Calculated maximum zone-centre phonon frequency without LO shift and elastic constant C11 of crystals of space group P-6m2

Listed below are the maximum zone-centre phonon frequency without LO shift and elastic constant C11 of 13 crystals of space group P-6m2. None of the values is taken from experiment: each was calculated with PET-OMAD-S, with UPET used for the runs.

```
crystal	max. phonon at Γ, no LO shift (cm⁻¹)	C11 (GPa)
Ta2VN3	625.3	578.55
TaVC2	730.1	552.42
HfTi2NbN4	688.3	472.47
TiAlWC	692.5	302.39
HfAlWC	656.5	298.07
ZrAlWC	644.2	278.72
Mo2AsP	416.2	278.07
Mo2SbAs	283.8	222.60
Ge2SnC	660.9	158.72
GaIr2Pb	182.5	156.19
ScTi6Ta	253.7	155.31
Mg6GaSb	267.4	63.75
Li6ZnCu	431.2	38.23
```

- A tendency can be seen in the table: where the maximum zone-centre phonon frequency without LO shift is higher, the elastic constant C11 is usually higher too.
- An exception to this is found in TiAlWC and Ta2VN3. The maximum zone-centre phonon frequency without LO shift of TiAlWC is higher (692.5 cm⁻¹ against 625.3 cm⁻¹), yet its elastic constant C11 is lower, at 302.39 GPa compared with 578.55 GPa.
- Another case of this kind is found when Li6ZnCu is compared with GaIr2Pb. The higher maximum zone-centre phonon frequency without LO shift belongs to Li6ZnCu (431.2 cm⁻¹ versus 182.5 cm⁻¹), but an elastic constant C11 of 38.23 GPa is obtained for it, which is lower than the 156.19 GPa of GaIr2Pb.
- Along TiAlWC 692.5 cm⁻¹, ZrAlWC 644.2 cm⁻¹, HfAlWC 656.5 cm⁻¹, where one element moves down its group while the rest is kept fixed, the maximum zone-centre phonon frequency without LO shift rises at some steps and falls at others.
- The table may be divided into the 5 crystals that contain carbon and the others. The mean maximum zone-centre phonon frequency without LO shift is 676.8 cm⁻¹ in the first group and 393.5 cm⁻¹ in the second.
- The maximum zone-centre phonon frequency without LO shift ranges from 182.5 cm⁻¹ for GaIr2Pb to 730.1 cm⁻¹ for TaVC2.

Calculations of this kind do not show whether all of these crystals can be made, and some of them exist only on paper.